Crystals that contain silicon: density of states near the Fermi level and maximum atomic spin moment

Calculations with PBE in SIESTA gave the density of states near the Fermi level and maximum atomic spin moment of the 6 crystals that contain silicon in this table.

```json
[
  {"crystal": "Ti3Co3Si2Ge (P-6)", "DOS within 0.2 eV of the Fermi level (states/eV per atom)": 0.81, "max. spin moment of an atom (μB)": 0.00},
  {"crystal": "HfVNiSi2 (I-4m2)", "DOS within 0.2 eV of the Fermi level (states/eV per atom)": 0.96, "max. spin moment of an atom (μB)": 0.00},
  {"crystal": "Mn6AlSi (Pm-3)", "DOS within 0.2 eV of the Fermi level (states/eV per atom)": 1.39, "max. spin moment of an atom (μB)": 0.60},
  {"crystal": "Co3Pd3Si2Ge (P-6)", "DOS within 0.2 eV of the Fermi level (states/eV per atom)": 0.90, "max. spin moment of an atom (μB)": 0.74},
  {"crystal": "SrMnSi2 (I4/mmm)", "DOS within 0.2 eV of the Fermi level (states/eV per atom)": 0.66, "max. spin moment of an atom (μB)": 2.32},
  {"crystal": "MnNi2Si (Heusler)", "DOS within 0.2 eV of the Fermi level (states/eV per atom)": 0.65, "max. spin moment of an atom (μB)": 3.45}
]
```

As a tendency, the maximum atomic spin moment is smaller where the density of states near the Fermi level is higher. An exception: Mn6AlSi has a higher density of states near the Fermi level than Ti3Co3Si2Ge (1.39 states/eV per atom against 0.81 states/eV per atom), and still its maximum atomic spin moment of 0.60 μB is larger than that of Ti3Co3Si2Ge, 0.00 μB. At 1.39 states/eV per atom, the density of states near the Fermi level of Mn6AlSi is the highest. At 0.65 states/eV per atom, that of MnNi2Si is the lowest.